Density and band gap of crystals of space group P4_2/mnm

Logged here are 16 crystals of space group P4_2/mnm with their density and band gap, computed at the PBE level using VASP 6.6.1. The column of mean atomic mass comes from the chemical formula, not from the calculations.

| crystal | mean atomic mass (u) | density (g/cm³) | band gap (eV) |
|---|---|---|---|
| Be | 9.01 | 1.9 | 0.00 |
| Rb2Si | 66.34 | 2.1 | 0.00 |
| AlP | 28.98 | 2.2 | 1.79 |
| SiGeO4 | 27.45 | 2.3 | 4.04 |
| Mg2O | 21.54 | 2.5 | 0.00 |
| P | 30.97 | 2.9 | 0.00 |
| BN | 12.41 | 3.3 | 4.75 |
| Al3Fe | 34.20 | 3.6 | 0.15 |
| Si2Ge3 | 54.81 | 3.7 | 0.00 |
| ZrS2 | 51.78 | 3.7 | 0.50 |
| ZnS | 48.72 | 3.8 | 2.17 |
| InP | 72.90 | 4.3 | 0.57 |
| CdTe | 120.00 | 5.2 | 0.70 |
| GaN | 41.87 | 5.6 | 1.74 |
| Zr2C | 64.82 | 6.3 | 0.00 |
| Be2Tl | 74.13 | 6.7 | 0.00 |

As far as this table goes, knowing the band gap of a crystal tells one little about its mean atomic mass.